Calculated Young's modulus and minimum optical phonon frequency for crystals that contain aluminium

I ran 14 crystals that contain aluminium through VASP at the r2SCAN level. The table gives their Young's modulus and minimum optical phonon frequency. The mean atomic mass column comes straight from the formula, not from the calculations.

\begin{tabular}{lrrr}
\hline
crystal & Young's modulus (GPa) & mean atomic mass (u) & min. optical phonon at Γ (cm⁻¹) \\
\hline
Al2InBi3 (P3m1) & 54.9 & 133 & 27.9 \\
AlHgSbSe (R3m) & 60.6 & 107 & 28.1 \\
GaAlSb2 (R3m) & 81.6 & 85 & 46.4 \\
AlInAs2 (P-4m2) & 91.8 & 73 & 77.2 \\
AlGa3SbP3 (Amm2) & 117.7 & 56 & 38.5 \\
Al2O3 (Cmc2\_1) & 124.0 & 20 & 166.0 \\
Al2PN (Pmc2\_1) & 187.4 & 25 & 149.8 \\
AlBP2 (R3m) & 190.3 & 25 & 146.4 \\
NbAl (Cmmm) & 191.3 & 60 & 185.7 \\
AlNi (C2/m) & 212.6 & 43 & 156.0 \\
Al4PN3 (P-43m) & 243.1 & 23 & 255.2 \\
Sc4AlN5 (I4/m) & 392.9 & 28 & -86.2 \\
VAlFe2 (Heusler) & 398.5 & 47 & 256.5 \\
AlB3N4 (Amm2) & 543.9 & 14 & 325.3 \\
\hline
\end{tabular}

The highest Young's modulus in the table belongs to AlB3N4 (543.9 GPa). The lowest belongs to Al2InBi3 (54.9 GPa). Crystals with a higher Young's modulus mostly have a lower mean atomic mass. It's a tendency, not a rule. VAlFe2 and Al2O3 go against this. VAlFe2 has the higher Young's modulus of the two (398.5 GPa against 124.0 GPa), but its mean atomic mass is higher: 47 u against 20 u. Of these crystals, 4 contain nitrogen. Their mean Young's modulus is 341.8 GPa, against 152.3 GPa for the rest. About the phonon table: negative frequencies there are really imaginary frequencies. They show that this form of the structure is not stable.